# Calculated shear modulus and bulk modulus for crystals of space group Pmmm

The table below lists 14 crystals of space group Pmmm with their shear modulus and bulk modulus. All of these values come from PET-MAD-S 1.6 calculations run in UPET.

```
crystal       shear modulus (GPa)  bulk modulus (GPa)
Cs2Pb2Br3Cl3                 9.20                21.9
Li2In3Sn2Pb                 12.93                41.0
CdHg2SnS4                   23.20                67.8
Sn2BrNF4                    28.11                72.7
Y2Zn8InAg                   41.27                79.2
ScVH2                       46.37               107.2
Ti2AlGa                     68.18               111.3
ScTaH2                      66.95               121.8
ZrVSi2                      61.80               129.3
HfVSi2                      59.12               137.1
HfTiV2Si4                   41.55               137.4
TiVSi2                      69.84               147.7
TiMoSi2                     53.62               150.7
TaNbSiGe                    62.22               159.3
```

The bulk modulus is highest for TaNbSiGe (159.3 GPa) and lowest for Cs2Pb2Br3Cl3 (21.9 GPa). Roughly speaking, the crystals that have the higher shear modulus are also the ones with the higher bulk modulus, though there are exceptions. Ti2AlGa and TiMoSi2 go against the trend. Ti2AlGa has the higher shear modulus of the two (68.18 GPa versus 53.62 GPa), but its bulk modulus of 111.3 GPa is lower than the 150.7 GPa we get for TiMoSi2. Look also at ScTaH2 and HfTiV2Si4. Here ScTaH2 has the higher shear modulus, 66.95 GPa against 41.55 GPa, while its bulk modulus, at 121.8 GPa, is lower than that of HfTiV2Si4, which is 137.4 GPa.